## Computed bulk modulus, density and shear modulus for a set of crystals of two elements

The table lists the bulk modulus, density and shear modulus of 12 crystals of two elements, calculated with revPBE in SIESTA 5.4.2.

```
crystal	structure	bulk modulus (GPa)	density (g/cm³)	shear modulus (GPa)
NbIr3	Cu3Au type	311	18.274	198
WMo	CsCl type	284	14.380	134
WMo	Cmmm	283	14.375	131
RuSi	P2_13	201	7.981	100
Al2Pt	P4/mmm	124	7.616	45
Li3Au	Fm-3m	36	5.710	12
Li3Au	Cu3Au type	36	5.650	17
YZn	CsCl type	66	5.533	33
NiSi2	fluorite	145	4.646	48
SiC	wurtzite	212	3.125	188
SiC	zinc blende	212	3.112	188
NaBr	P6_3/mmc	14	2.413	4
```

The shear modulus and the bulk modulus broadly increase together across the table. The trend does not hold for SiC (wurtzite) against WMo (CsCl type). Although SiC (wurtzite) has a higher shear modulus, 188 GPa compared with 134 GPa, its bulk modulus of 212 GPa is lower than the 284 GPa of WMo (CsCl type). The shear modulus ranges from 4 GPa for NaBr to 198 GPa for NbIr3.